Crystals that contain strontium and their computed band gap, effective electron mass and effective hole mass

Below are band gap, effective electron mass and effective hole mass of 19 crystals that contain strontium. They come from GLLB-SC calculations run in GPAW. The crystal structures were relaxed beforehand with r2SCAN. The mean atomic mass is not a result of the calculations. It follows from the formula.

| crystal | band gap (eV) | electron mass (mₑ) | mean atomic mass (u) | hole mass (mₑ) |
|---|---|---|---|---|
| SrS (rock salt) | 5.008 | 0.456 | 59.84 | 0.67 |
| SrS2 (I4/mmm) | 3.096 | 0.961 | 50.58 | 1.07 |
| SrPH (R3m) | 2.196 | 0.440 | 39.87 | 0.42 |
| SrCa2As2 (P-3m1) | 3.186 | 0.757 | 63.52 | 0.63 |
| BaSrSn (half-Heusler) | 1.030 | 0.863 | 114.55 | 0.65 |
| BaSrGe (half-Heusler) | 0.800 | 1.052 | 99.19 | 0.72 |
| SrSbH (R3m) | 1.149 | 0.376 | 70.13 | 0.28 |
| SrCa2P2 (P-3m1) | 3.432 | 0.804 | 45.94 | 0.82 |
| Ba2SrSi6N2O12 (P3) | 8.224 | 0.494 | 32.64 | 2.23 |
| SrSe (rock salt) | 4.450 | 0.421 | 83.30 | 0.54 |
| SrCa2Sb2 (P-3m1) | 2.533 | 0.621 | 82.26 | 0.50 |
| BaSrCd4As4 (P-3m1) | 0.722 | 0.076 | 97.43 | 0.12 |
| SrCa2Te3 (P-3m1) | 3.261 | 0.368 | 91.76 | 0.41 |
| BaSrZnP2 (Cmc2_1) | 1.590 | 0.352 | 70.46 | 0.40 |
| SrI2 (fluorite) | 5.624 | 0.519 | 113.81 | 0.69 |
| SrMg2AsP (P3m1) | 2.772 | 0.411 | 48.43 | 0.38 |
| Sr3SeS2 (P-3m1) | 4.653 | 0.443 | 67.66 | 0.69 |
| SrMgSe2 (P4/mmm) | 2.897 | 0.196 | 67.47 | 0.45 |
| SrGa2Te4 (Cccm) | 1.105 | 0.254 | 105.35 | 0.31 |

Sorting by the effective hole mass roughly sorts the crystals by the effective electron mass as well, in the same direction. Ba2SrSi6N2O12 and BaSrSn go against the tendency. The effective hole mass is larger for Ba2SrSi6N2O12, at 2.23 mₑ against 0.65 mₑ. Its effective electron mass is still smaller, at 0.494 mₑ against 0.863 mₑ. The effective electron mass decreases steadily along SrCa2P2 0.804 mₑ, SrCa2As2 0.757 mₑ, SrCa2Sb2 0.621 mₑ. Only one element changes, going down its group.